Using CP2K with PBE+D4, we calculated the band gap and volume per atom of 9 crystals that contain barium. The results are tabulated here.

| crystal | structure | band gap (eV) | volume per atom (Å³) |
|---|---|---|---|
| BaLiF3 | cubic perovskite | 6.6 | 13.0 |
| BaO | rock salt | 2.0 | 21.5 |
| BaBiIO2 | Cmcm | 2.9 | 25.7 |
| BaCa2BiN | P4/mmm | 0.0 | 27.7 |
| BaAgAs | P6_3/mmc | 0.0 | 27.8 |
| BaCl2 | P-62m | 4.7 | 29.9 |
| Ba2CaBiN | P4/mmm | 0.0 | 31.4 |
| BaHg | CsCl type | 0.0 | 35.6 |
| Ba4As3 | I-43d | 0.0 | 35.7 |

Crystals with a larger band gap tend to have a smaller volume per atom. For BaCl2 and BaO, the trend is reversed: 4.7 eV against 2.0 eV in band gap, but 29.9 Å³ against 21.5 Å³ in volume per atom, so the volume per atom of BaCl2 is larger. Across the set, volume per atom spans 13.0 Å³ (BaLiF3) to 35.7 Å³ (Ba4As3).

As is common for PBE+D4, the calculated band gaps are usually smaller than measured ones.